### Calculated mean nearest-neighbour distance and minimum direct gap of sheets that contain germanium

This table holds the mean nearest-neighbour distance and minimum direct gap that I calculated for 6 sheets that contain germanium. The calculations were done with rVV10 in Quantum ESPRESSO 7.5.

\begin{tabular}{lrrr}
\hline
crystal & form & mean nearest-neighbour distance (Å) & minimum direct gap (eV) \\
\hline
GeBi2Te3Se & single layer & 3.016 & 0.83 \\
GeBi2Te2Se2 & single layer & 2.958 & 0.55 \\
Ge3SnI8 & 3 layers & 3.070 & 1.86 \\
GeSb2Te2Se2 & single layer & 2.910 & 0.49 \\
GeSb2Te4 & single layer & 3.018 & 0.50 \\
GeBi2Te4 & single layer & 3.081 & 1.12 \\
\hline
\end{tabular}

In most cases I see a larger mean nearest-neighbour distance go along with a larger minimum direct gap. An exception is GeBi2Te3Se: its minimum direct gap (0.83 eV) is larger than that of GeSb2Te4 (0.50 eV), yet its mean nearest-neighbour distance (3.016 Å) is smaller than that of GeSb2Te4 (3.018 Å). Of all the crystals, GeBi2Te4 has the largest mean nearest-neighbour distance, at 3.081 Å, and GeSb2Te2Se2 has the smallest, at 2.910 Å.